Table of minimum optical phonon frequency, maximum zone-centre phonon frequency without LO shift and bulk modulus for crystals of space group I-4m2

In this experiment 8 crystals of space group I-4m2 were calculated with PBEsol in VASP, and their minimum optical phonon frequency, maximum zone-centre phonon frequency without LO shift and bulk modulus are set out below.

| crystal | min. optical phonon at Γ (cm⁻¹) | max. phonon at Γ, no LO shift (cm⁻¹) | bulk modulus (GPa) |
|---|---|---|---|
| ZnHg2Te3 | 21.6 | 169.0 | 44.50 |
| ZnHg2Se3 | 19.9 | 199.4 | 55.44 |
| ZnHg2S3 | 23.7 | 288.6 | 65.43 |
| Ga5SbP4 | 52.2 | 366.3 | 75.98 |
| Si3Ge5Sn2 | 40.3 | 378.8 | 67.87 |
| Al2InAs2P | 61.9 | 397.1 | 71.56 |
| TaSi2C3 | 145.1 | 789.7 | 211.30 |
| HfBN2Cl | 158.7 | 1647.8 | 151.89 |

Sorting the table by bulk modulus shows the minimum optical phonon frequency increasing for the most part. An exception is ZnHg2Se3: its bulk modulus is higher than that of ZnHg2Te3 (55.44 GPa against 44.50 GPa), yet its minimum optical phonon frequency is lower (19.9 cm⁻¹ against 21.6 cm⁻¹).